Table of films with (11-20) faces with computed mean nearest-neighbour distance and maximum atomic spin moment

We computed mean nearest-neighbour distance and maximum atomic spin moment with PBEsol in VASP for 7 films with (11-20) faces, and the table gives the results.

```
crystal          crystal structure                    film  mean nearest-neighbour distance (Å)  max. spin moment of an atom (μB)
CoAg(11-20)                WC type                   4.0 Å                                2.433                               1.9
CoPtO2(11-20)                 R-3m                   8.4 Å                                1.889                               1.5
FeNiPt(11-20)                 P3m1                   6.6 Å                                2.427                               3.0
TiN(11-20)                 WC type                   7.2 Å                                2.016                               0.3
MnSiSb2(11-20)                P3m1                   8.1 Å                                2.540                               3.2
Co3Pd2Pt(11-20)                  –  8 Å, Pt at the surface                                2.439                               2.0
CrAgTe2(11-20)               P-3m1                   8.3 Å                                2.667                               3.2
```

There is a clear tendency in the table for a larger mean nearest-neighbour distance to come with a larger maximum atomic spin moment. The tendency does not hold for CoAg(11-20) and FeNiPt(11-20). The mean nearest-neighbour distance is 2.433 Å for CoAg(11-20) and 2.427 Å for FeNiPt(11-20), while the maximum atomic spin moment is 1.9 μB and 3.0 μB respectively, so the maximum atomic spin moment of CoAg(11-20) is smaller.